### Mean nearest-neighbour distance, density and formation energy of crystals that contain nickel

The values in this table were calculated, not taken from elsewhere: mean nearest-neighbour distance, density and formation energy for 7 crystals that contain nickel, from PBEsol runs in VASP 6.6.1.

\begin{tabular}{lrrrr}
\hline
crystal & structure & mean nearest-neighbour distance (Å) & density (g/cm³) & formation energy (eV/atom) \\
\hline
Zr2NiPtSn2 & R3m & 2.6477 & 9.33 & -0.896 \\
Zn5Ni4Pt & C2/m & 2.4757 & 10.41 & -0.325 \\
CoNi2Cu3 & P3m1 & 2.4559 & 9.39 & 0.031 \\
TiVMnNi & P4mm & 2.4859 & 7.23 & -0.275 \\
Al5Ni2CuPtIr & Cm & 2.4576 & 8.38 & -0.633 \\
Al6Ni3Rh2Ru & Pmm2 & 2.5165 & 7.13 & -0.806 \\
CeAl3NiPd & P6\_3/mmc & 2.6480 & 6.39 & -0.675 \\
\hline
\end{tabular}

The mean nearest-neighbour distance and the formation energy tended to move in opposite directions: where the mean nearest-neighbour distance was larger, the formation energy was mostly lower. One exception was TiVMnNi: its mean nearest-neighbour distance was larger than that of Al5Ni2CuPtIr (2.4859 Å against 2.4576 Å), yet its formation energy was higher (-0.275 eV/atom against -0.633 eV/atom).

A close pair in mean nearest-neighbour distance was CoNi2Cu3 and Al5Ni2CuPtIr, at 2.4559 Å and 2.4576 Å. Their formation energy was not close at all: 0.031 eV/atom and -0.633 eV/atom. Taking only the 3 crystals that contain aluminium, I got a mean formation energy of -0.705 eV/atom. The others gave a mean of -0.366 eV/atom.